Calculated values of the maximum shift of a host atom, gap between filled and empty levels, defect formation energy and maximum atomic spin moment are reported here for 9 point defects in crystals that contain boron. All calculations used r2SCAN as implemented in the unnamed plane-wave code.

```
crystal    crystal structure                                     defect  max. shift of a host atom (Å)  gap between filled and empty levels (eV)  defect formation energy (eV)  max. spin moment of an atom (μB)
Al3BN4                Cmc2_1          Cu interstitial, cell of 33 atoms                           0.83                                     0.397                          6.61                               0.1
Mg3BN3                P4/mmm           B interstitial, cell of 57 atoms                           0.73                                     0.586                          2.08                               0.1
B4C                     R-3m  B vacancy (next to 6 B), cell of 59 atoms                           0.17                                     0.096                          5.41                               0.1
BSb              zinc blende               Sb vacancy, cell of 31 atoms                           0.16                                     0.000                          6.13                               0.1
AlBN2                 Pmc2_1           H interstitial, cell of 65 atoms                           0.70                                     1.576                          3.35                               0.2
InBO3                   R-3c               In vacancy, cell of 39 atoms                           0.12                                     0.000                         10.59                               0.2
AlGaBAs3                P3m1               Ga vacancy, cell of 23 atoms                           0.26                                     0.000                          3.12                               0.2
Al3B2AsP4                R3m  P vacancy (site 3 of 4), cell of 39 atoms                           0.29                                     0.000                          3.57                               0.3
FeBO3                   R-3c           O interstitial, cell of 41 atoms                           0.73                                     1.674                          3.04                               3.9
```

A larger gap between filled and empty levels is, for the most part, accompanied by a larger maximum shift of a host atom. The tendency does not hold for the B vacancy in B4C compared with the P vacancy in Al3B2AsP4. Although the gap between filled and empty levels of the B vacancy in B4C is larger, 0.096 eV as opposed to 0.000 eV, its maximum shift of a host atom of 0.17 Å is smaller than the 0.29 Å of the P vacancy in Al3B2AsP4.